### Density of states near the Fermi level and maximum atomic spin moment of crystals that contain strontium

The following table holds calculated values. It gives the density of states near the Fermi level and maximum atomic spin moment for 16 crystals that contain strontium. The calculations used LDA in SIESTA 5.4.2. The crystal structures had been relaxed beforehand with a different method, r2SCAN. The mean atomic mass is fixed by the composition. It was not calculated.

| crystal | structure | DOS within 0.2 eV of the Fermi level (states/eV per atom) | mean atomic mass (u) | max. spin moment of an atom (μB) |
|---|---|---|---|---|
| Sr2WMoO6 | Fm-3m | 0.38 | 55.10 | 0.40 |
| BaSrHfVO6 | F-43m | 0.34 | 55.04 | 0.88 |
| Sr2CrPbO6 | Fm-3m | 0.53 | 53.04 | 1.80 |
| Sr2CoWO6 | I4/m | 0.49 | 51.40 | 2.52 |
| Sr2TaFeO6 | P4/mmm | 0.27 | 50.80 | 3.11 |
| Sr2HfCrO6 | Fm-3m | 0.39 | 50.17 | 1.83 |
| SrHfFe2O6 | R32 | 0.61 | 47.38 | 2.97 |
| Sr2MnO3 | Immm | 0.20 | 46.36 | 3.09 |
| BaSrZrVO6 | F-43m | 0.34 | 46.31 | 0.84 |
| Sr2CrSnO6 | Fm-3m | 0.43 | 44.19 | 1.86 |
| Sr2MnMoO6 | Fm-3m | 0.33 | 42.21 | 3.34 |
| Sr2CrMoO6 | Fm-3m | 0.17 | 41.92 | 2.18 |
| Sr2VO4 | I4/mmm | 0.33 | 41.45 | 0.68 |
| Sr2CaRuO6 | I4/m | 0.49 | 41.24 | 1.07 |
| Sr2CrGeO6 | Fm-3m | 0.37 | 39.59 | 1.88 |
| Sr2TiCrO6 | Fm-3m | 0.35 | 37.11 | 1.76 |

Sorting these crystals by mean atomic mass gives no clear pattern in the density of states near the Fermi level.